Computed band gap and ionisation energy for a set of films that contain potassium

Listed: band gap and ionisation energy of 10 films that contain potassium. All values were calculated with PBEsol in GPAW 26.7.0.

\begin{tabular}{lrrrr}
\hline
crystal & crystal structure & film & band gap (eV) & ionisation energy (eV) \\
\hline
K2GeF6(10-10) & P-3m1 & 9.7 Å & 6.020 & 7.4 \\
KClO4(001) & Pnma & 7.3 Å & 5.746 & 7.5 \\
KF(110) & rock salt & 7.5 Å & 4.789 & 5.6 \\
KNaCl2(001) & – & 12 Å, Na at the surface & 4.621 & 6.8 \\
K2MgCl4(100) & I4/mmm & 12.3 Å & 4.418 & 6.2 \\
KNaTe(001) & Pnma & 4.6 Å & 1.892 & 3.1 \\
CsKSe(110) & half-Heusler & 11.3 Å & 1.711 & 3.3 \\
KBiS2(11-20) & R-3m & 10.2 Å & 1.165 & 4.4 \\
K3AuGe4(100) & Pmmn & 13.1 Å & 0.564 & 3.1 \\
KCuS2(100) & Cmcm & 13.5 Å & 0.306 & 4.7 \\
\hline
\end{tabular}

Averaged over the 3 crystals that contain chlorine, the ionisation energy is 6.8 eV. Over the remaining crystals it is 4.5 eV. A higher ionisation energy tends to go with a larger band gap, though not in every case. Against the tendency, the band gap of KCuS2(100) is smaller than that of KNaTe(001) (0.306 eV against 1.892 eV), although KCuS2(100) has the higher ionisation energy (4.7 eV against 3.1 eV).